For 7 crystals that contain sodium, the shear modulus, band gap, elastic constant C12 and elastic constant C11 were calculated with PBE, using the unnamed plane-wave code. The results are given in the table below.

| crystal | structure | shear modulus (GPa) | band gap (eV) | C12 (GPa) | C11 (GPa) |
|---|---|---|---|---|---|
| Na2Zn | I4/mcm | 7.3 | 0.00 | 14.58 | 21 |
| Na2S | P6_3/mmc | 6.2 | 1.68 | 47.59 | 49 |
| Na2Te | P6_3/mmc | 5.9 | 0.96 | 30.72 | 35 |
| Na2CdPb | F-43m | 9.7 | 0.00 | 20.85 | 29 |
| Na2Se | P6_3/mmc | 6.4 | 1.09 | 39.33 | 43 |
| NaBiTe2 | R-3m | 15.4 | 1.04 | 16.06 | 55 |
| NaLi3Nb2Sb2O12 | R3 | 91.7 | 2.59 | 48.96 | 239 |

The band gap and the elastic constant C12 mostly move in the same direction. A crystal with a larger band gap usually also has a higher elastic constant C12. Comparing NaBiTe2 with Na2Te shows an exception. The band gap of NaBiTe2 is larger (1.04 eV against 0.96 eV), while its elastic constant C12 is lower (16.06 GPa against 30.72 GPa). The series Na2S 47.59 GPa, Na2Se 39.33 GPa, Na2Te 30.72 GPa differs only in one element, taken further down the same group each time. Along it, the elastic constant C12 decreases steadily. The band gaps from PBE are usually below the measured values.